**Results for films with (10-10) faces: calculated minimum direct gap and ionisation energy**

Listed below are the minimum direct gap and ionisation energy of 8 films with (10-10) faces, as obtained from calculations at the PBEsol level with VASP.

| crystal | crystal structure | film | minimum direct gap (eV) | ionisation energy (eV) |
|---|---|---|---|---|
| Sr2MgH6(10-10) | P-3m1 | 14.1 Å | 1.6 | 2.78 |
| C(10-10) | P6_3/mmc | 8.7 Å, H-capped | 2.2 | 3.05 |
| ZnTe(10-10) | P6_3mc | 8.7 Å | 0.5 | 4.39 |
| SnC(10-10) | wurtzite | 15.4 Å, H-capped | 1.5 | 4.41 |
| GaSb(10-10) | – | 11 Å, Sb at the surface | 0.6 | 4.48 |
| GaAs(10-10) | wurtzite | 6.9 Å | 1.1 | 4.98 |
| Zn2SeS(10-10) | P6_3mc | 10.1 Å | 1.6 | 5.52 |
| MgSn2Br6(10-10) | P-31m | 12.3 Å | 2.1 | 5.98 |

The data do not indicate a systematic dependence of the ionisation energy on the minimum direct gap.